The band gaps given below for 15 crystals that contain boron come from calculations with G0W0@PBE in VASP 6.6.1. The crystal structures had been relaxed beforehand with r2SCAN. The column of mean atomic masses is derived from the formulas, not from the calculations.

```
crystal            band gap (eV)  mean atomic mass (u)
BN (wurtzite)              6.768                    12
GaBO3 (R-3c)               6.667                    26
Al2GaB3N6 (P3m1)           4.928                    20
AlBN2 (R3m)                4.646                    16
AlGaBN3 (P3m1)             4.115                    25
GaBN2 (R3m)                4.089                    27
ScAlBN3 (P3m1)             3.903                    21
YGa2BN4 (P3m1)             2.505                    37
YAlBN3 (P3m1)              2.485                    28
B2SbAs (P-4m2)             1.288                    55
GaB2As2P (P3m1)            1.272                    45
BSb (zinc blende)          1.135                    66
GaBP2 (P3m1)               1.070                    36
FeB2 (Pnma)                0.512                    26
In3BN4 (P3m1)              0.503                    51
```

There is a general tendency for the band gap to be smaller where the mean atomic mass is higher. A counterexample is YGa2BN4, whose mean atomic mass (37 u) is higher than that of FeB2 (26 u) but whose band gap (2.505 eV) is larger than the value for FeB2 (0.512 eV). The comparison of B2SbAs and GaBP2 does not fit the tendency either, since B2SbAs has the higher mean atomic mass, 55 u against 36 u, while its band gap is larger, 1.288 eV against 1.070 eV for GaBP2.